**Formation energy, mean nearest-neighbour distance and band gap of selected crystals that contain lithium**

The following table summarizes calculated formation energy, mean nearest-neighbour distance and band gap for 9 crystals that contain lithium. The calculations employed rSCAN as implemented in GPAW 26.7.0.

| crystal | structure | formation energy (eV/atom) | mean nearest-neighbour distance (Å) | band gap (eV) |
|---|---|---|---|---|
| Li6AsClO5 | F-43m | -2.01 | 1.931 | 4.595 |
| LiH | rock salt | -0.47 | 2.002 | 3.522 |
| LiScF4 | R-3m | -3.80 | 2.097 | 6.650 |
| LiAlS2 | I-42d | -1.50 | 2.303 | 4.003 |
| LiCuSb | P6_3mc | -0.30 | 2.641 | 0.000 |
| NaLiS | half-Heusler | -1.32 | 2.675 | 3.666 |
| Li2CuHgSb2 | P3m1 | -0.32 | 2.726 | 0.000 |
| RbLiSe | P4/nmm | -1.36 | 2.930 | 2.902 |
| CsLiSe | P4/nmm | -1.35 | 2.996 | 2.823 |

Crystals with a larger band gap tend to have a lower formation energy. A counterexample is given by LiH and CsLiSe. With a band gap of 3.522 eV, LiH exceeds CsLiSe (2.823 eV) in this respect, but its formation energy, -0.47 eV/atom, is higher than the -1.35 eV/atom found for CsLiSe. Likewise, NaLiS does not follow the trend when compared with RbLiSe: its band gap is larger (3.666 eV against 2.902 eV), whereas its formation energy, at -1.32 eV/atom, is higher than the -1.36 eV/atom of RbLiSe.